Minimum direct gaps across crystals that contain aluminium

Using VASP 6.6.1 with revTPSS, we computed the minimum direct gaps of 7 crystals that contain aluminium. The table summarizes the results. Prior to these calculations, each structure was relaxed using PBEsol. Unlike the other columns, the mean atomic mass follows directly from the formula.

| crystal | mean atomic mass (u) | minimum direct gap (eV) |
|---|---|---|
| Al2GaSb3 (P3m1) | 81.49 | 0.659 |
| AlGaInAs3 (P3m1) | 72.72 | 0.334 |
| AlGaIn4P6 (P3m1) | 61.82 | 0.827 |
| AlGaIn2S6 (R3) | 51.87 | 1.378 |
| AlGa2AsP2 (I-4m2) | 50.55 | 1.514 |
| AlGaIn2N4 (Pm) | 47.80 | 0.823 |
| ScZnAlC2 (P-4m2) | 32.27 | 0.502 |

Within this set, mean atomic mass and minimum direct gap appear unrelated.